## Computed Debye temperature, elastic constant C44 and Young's modulus for a set of crystals that contain boron

This table shows the Debye temperature, elastic constant C44 and Young's modulus of 12 crystals that contain boron. None of the values is measured: all were calculated in SevenNet with SevenNet-l3i5.

```
crystal,elastic Debye temperature (K),C44 (GPa),Young's modulus (GPa)
RbZn2BO3F2 (R32),277,8.58,38.8
LiBSe2 (P3m1),230,9.11,35.9
InBSb2 (R3m),177,15.80,38.9
Cd3BN3 (P4/mmm),269,16.75,67.6
AlAg2BSe4 (I-4),208,18.74,44.1
InAg2BS4 (I-4),228,20.40,45.0
YCo3NiB (P6/mmm),393,57.54,149.2
TiMo2B6 (R-3m),602,66.42,239.5
ZrRh3B2 (P6/mmm),388,91.22,182.5
B4P3N (P6_3mc),966,111.08,299.9
TiB2 (P6/mmm),1018,183.76,435.6
Nb2BC (R-3m),676,240.83,400.4
```

- Of all the crystals listed, TiB2 has the highest Young's modulus, at 435.6 GPa. The lowest Young's modulus belongs to LiBSe2, at 35.9 GPa.
- There is a tendency in the table for the Young's modulus to be higher where the elastic constant C44 is higher.
- The tendency is not without exceptions. Compare LiBSe2 with RbZn2BO3F2: the elastic constant C44 of LiBSe2, 9.11 GPa, is higher than the 8.58 GPa of RbZn2BO3F2, and yet the Young's modulus of LiBSe2, 35.9 GPa, is lower than that of RbZn2BO3F2, 38.8 GPa.